**A data brief on films that contain gallium: minimum direct gap, electron affinity and ionisation energy**

We calculated the minimum direct gap, electron affinity and ionisation energy of 13 films that contain gallium with LDA, using GPAW. The results are summarized in the table. All geometries had been relaxed with r2SCAN prior to the calculations reported here.

```
crystal           crystal structure    film  minimum direct gap (eV)  electron affinity (eV)  ionisation energy (eV)
SrAl2GaAs(11-20)               P3m1   4.2 Å                      0.7                     3.4                   4.093
GaSb(110)               zinc blende  13.0 Å                      0.6                     4.3                   4.698
GaIn2AsP2(010)                   Cc  18.5 Å                      0.8                     4.5                   5.275
Ga5As4P(100)                   Imm2   6.0 Å                      0.5                     5.0                   5.324
AlGa4As5(010)                    Cm   4.0 Å                      1.8                     3.7                   5.416
GaBN2(11-20)                   P3m1   5.7 Å                      1.9                     3.6                   5.472
GaInP2(11-20)                   R3m   8.0 Å                      1.4                     4.2                   5.506
Ga4InP5(010)                     Cm   7.8 Å                      1.4                     4.3                   5.535
GaAs(001)                      Pa-3   3.5 Å                      1.9                     3.9                   5.547
AlGa2As3(100)                  Imm2   4.0 Å                      1.8                     3.9                   5.597
Ga2AsN(11-20)                   R3m   3.6 Å                      2.2                     3.7                   5.676
AlGaInP3(010)                    Cm   3.9 Å                      2.0                     3.9                   5.886
Ga3AlN4(010)                     Cm   6.3 Å                      2.1                     4.1                   6.186
```

The ionisation energy ranges from 4.093 eV for SrAl2GaAs(11-20) to 6.186 eV for Ga3AlN4(010). As a rule, the minimum direct gap is larger where the ionisation energy is higher, though the trend is not strict. The trend does not hold for Ga5As4P(100) and SrAl2GaAs(11-20). Although Ga5As4P(100) has a higher ionisation energy (5.324 eV versus 4.093 eV), its minimum direct gap is smaller, at 0.5 eV compared with 0.7 eV. A further case is GaInP2(11-20) compared with AlGa4As5(010). Although GaInP2(11-20) has the higher ionisation energy (5.506 eV versus 5.416 eV), its minimum direct gap is smaller, at 1.4 eV versus 1.8 eV. The mean ionisation energy is 5.778 eV among the 3 crystals that contain nitrogen and 5.288 eV among those that do not.